# Point defects in crystals that contain strontium: outward shift of the neighbours, maximum shift of a host atom and density of states near the Fermi level

Below are the outward shift of the neighbours, maximum shift of a host atom and density of states near the Fermi level for 10 point defects in crystals that contain strontium. I computed every value with r2SCAN in VASP 6.6.1.

| crystal | crystal structure | defect | mean outward shift of neighbours (Å) | max. shift of a host atom (Å) | DOS within 0.4 eV of the Fermi level (states/eV per atom) |
|---|---|---|---|---|---|
| SrPd3O4 | Pm-3n | Sr-on-Pd antisite, cell of 32 atoms | 0.24 | 0.237 | 0.157 |
| SrPd2AsP | I4mm | As-on-P antisite, cell of 25 atoms | 0.17 | 0.199 | 0.399 |
| Sr3AlO | Pm-3m | Sr vacancy, cell of 39 atoms | 0.16 | 0.199 | 0.693 |
| SrHfB2C2 | P-3m1 | C vacancy, cell of 23 atoms | 0.11 | 0.119 | 0.267 |
| SrYPb6 | Fm-3m | Sr-on-Pb antisite, cell of 32 atoms | 0.07 | 0.309 | 0.432 |
| SrPt2 | cubic Laves | Pt vacancy, cell of 23 atoms | 0.03 | 0.075 | 0.503 |
| SrCd2Sb2 | P-3m1 | Cd-on-Sb antisite, cell of 30 atoms | −0.01 | 0.301 | 0.160 |
| KSrNbPO6 | F-43m | Sr-on-K antisite, cell of 40 atoms | −0.03 | 0.035 | 0.454 |
| SrAl4 | I4/mmm | Al vacancy (4-fold site), cell of 44 atoms | −0.10 | 0.104 | 0.282 |
| SrAg4SbAs | R3m | As-on-Sb antisite, cell of 28 atoms | −0.19 | 0.281 | 0.111 |

Sorting by the density of states near the Fermi level does not bring the outward shift of the neighbours into any recognisable order.